What follows is a table of 9 single layers, each given with its band gap, electron affinity and ionisation energy. None of these figures was measured: they come from calculations with vdW-DF2, carried out in SIESTA. All structures entered the calculations already relaxed, the relaxation having been done with PBE+D3(BJ).

| crystal | band gap (eV) | electron affinity (eV) | ionisation energy (eV) |
|---|---|---|---|
| ZrHfS4 | 1.133 | 5.469 | 6.602 |
| HfS3 | 1.178 | 5.050 | 6.228 |
| InSe | 1.641 | 4.507 | 6.148 |
| W4MoS10 | 1.879 | 4.237 | 6.116 |
| GaSe | 2.020 | 3.946 | 5.967 |
| MoSeS | 1.588 | 4.206 | 5.794 |
| GaTe | 1.558 | 3.913 | 5.472 |
| BiSbTe3 | 1.003 | 4.236 | 5.239 |
| P | 0.879 | 4.172 | 5.051 |

There is a general tendency for the electron affinity to be larger where the ionisation energy is higher. The trend fails for GaSe against BiSbTe3: GaSe leads in ionisation energy (5.967 eV against 5.239 eV), but its electron affinity is smaller (3.946 eV against 4.236 eV).